## Crystals of space group I4mm: elastic constant C13 and shear modulus

The table lists the elastic constant C13 and shear modulus of 6 crystals of space group I4mm, as calculated with PBE in GPAW 26.7.0.

```
crystal  C13 (GPa)  shear modulus (GPa)
WSiGe         93.9                  156
MoSiGe        86.1                  149
AlWBi         74.7                   85
LaAl3Ni       65.7                   47
NaYZnN2       38.4                   44
YInAg         53.8                   26
```

Of all crystals in the table, YInAg has the lowest shear modulus (26 GPa) and WSiGe the highest (156 GPa). Crystals with a higher elastic constant C13 tend to have a higher shear modulus as well. An exception is found for YInAg and NaYZnN2: the elastic constant C13 of YInAg is higher (53.8 GPa against 38.4 GPa), yet its shear modulus is lower (26 GPa against 44 GPa).